Overview of the calculated bulk modulus, formation energy, elastic constant C33 and Poisson's ratio of crystals that contain oxygen

Listed below are the bulk modulus, formation energy, elastic constant C33 and Poisson's ratio of 17 crystals that contain oxygen, as calculated with MACE-MPA-0 in MACE.

\begin{tabular}{lrrrrr}
\hline
crystal & structure & bulk modulus (GPa) & formation energy (eV/atom) & C33 (GPa) & Poisson's ratio \\
\hline
Gd2AsO2 & I4/mmm & 85 & -2.7221 & 132.9 & 0.4234 \\
RuPbSO2 & P4/mmm & 99 & -0.5927 & 83.7 & 0.3988 \\
LiYO2 & P6\_3/mmc & 92 & -2.9696 & 218.2 & 0.3850 \\
SiGeSn2O8 & I-4 & 191 & -1.9408 & 196.8 & 0.3823 \\
Rb2KTa2NbO9 & P3m1 & 99 & -2.6813 & 210.3 & 0.3416 \\
Mg2ZnGeO4 & P4/mmm & 136 & -1.8689 & 173.0 & 0.3359 \\
SrCaNb2O6 & P4/mmm & 181 & -2.8589 & 354.7 & 0.3329 \\
NbPbAsO6 & P312 & 94 & -1.9158 & 109.1 & 0.3204 \\
MgAlGa3CdO8 & R3m & 159 & -2.2255 & 281.4 & 0.3187 \\
LuNbSi2O8 & I-4m2 & 198 & -3.0554 & 450.2 & 0.3057 \\
ZrPbSeO2 & P4/mmm & 101 & -1.9240 & 143.8 & 0.3049 \\
Ba3ZrNb2O9 & P4/mmm & 154 & -3.0578 & 282.4 & 0.2891 \\
CaZnO2 & I4\_1/amd & 122 & -2.2402 & 283.0 & 0.2869 \\
Sr2AlO4 & I4/mmm & 101 & -2.8114 & 160.5 & 0.2800 \\
LaScAl2O6 & P4/mmm & 199 & -3.2258 & 352.0 & 0.2770 \\
YAl3O6 & R3 & 184 & -3.2163 & 294.1 & 0.2761 \\
TaPO5 & P4/nmm & 121 & -2.7568 & 165.1 & 0.2617 \\
\hline
\end{tabular}

Crystals with a higher elastic constant C33 tend to have a higher bulk modulus as well. One deviation is seen for CaZnO2 compared with SiGeSn2O8: the elastic constant C33 is higher for CaZnO2 (283.0 GPa) than for SiGeSn2O8 (196.8 GPa), whereas the bulk modulus of CaZnO2 (122 GPa) is lower than that of SiGeSn2O8 (191 GPa).